Results for crystals of three elements: volume per atom, formation energy and density

The table lists the volume per atom, formation energy and density of 8 crystals of three elements, calculated with PBEsol in CP2K.

| crystal | structure | volume per atom (Å³) | formation energy (eV/atom) | density (g/cm³) |
|---|---|---|---|---|
| ScIn3O6 | R3 | 12.6 | −2.075 | 6.375 |
| Os2Bi2O7 | Fd-3m | 12.8 | −1.134 | 10.774 |
| Al3Ni4Sn | Im-3m | 12.9 | −0.398 | 6.995 |
| Ta6CN2 | P312 | 13.2 | −1.013 | 15.762 |
| Li6SiTe | Pmmm | 24.7 | −0.320 | 1.658 |
| Sn5PbS6 | C2/m | 25.1 | −0.528 | 5.478 |
| Ti3SnSe8 | P-4 | 28.1 | −0.641 | 4.409 |
| Hg3Te2Se | Imm2 | 33.5 | −0.144 | 7.740 |

Most crystals with a higher formation energy also show a larger volume per atom, although the pattern is not strict. Against this tendency, Al3Ni4Sn combines a higher formation energy than Ti3SnSe8 (−0.398 eV/atom against −0.641 eV/atom) with a volume per atom that is smaller (12.9 Å³ against 28.1 Å³). The formation energy ranges from −2.075 eV/atom for ScIn3O6 to −0.144 eV/atom for Hg3Te2Se.